Below are 10 point defects in crystals that contain antimony, each with its distance to the site's neighbours and change in volume per atom as calculated with PBEsol in the unnamed code.

```
crystal      crystal structure                      defect  mean distance to neighbours (Å)  change in volume (%)
In4SbAs2P                 P3m1  Se-doped, cell of 32 atoms                            2.781                 1.715
Al3Sb2P                   Imm2  Hg-doped, cell of 30 atoms                            2.664                 0.834
In7SbAs6                 I-4m2                    7.14% Sn                            2.748                 0.966
ZnSb                      Pbca                    12.5% Ga                            2.770                 1.311
Al6Sb3AsP2                Pmm2  Cd-doped, cell of 48 atoms                            2.732                 0.455
SnSb2Te2S2                R-3m                    14.3% Ag                            2.745                -1.332
GaIn3Sb4                 I-42m   B-doped, cell of 32 atoms                            2.339                -2.810
Lu4Sb3P                  Pm-3m  Ca-doped, cell of 32 atoms                            2.985                 0.955
Ga3Sb2P                   Imm2                    11.1% Te                            2.702                 1.933
La6Bi3SbAs2               C2/m  Te-doped, cell of 36 atoms                            3.281                -0.315
```

Sorting by distance to the site's neighbours leaves the change in volume per atom without a recognizable pattern. B-doped GaIn3Sb4 marks the lower end of the change in volume per atom values with -2.810 %, and Ga3Sb2P with 11.1% Te the upper end with 1.933 %.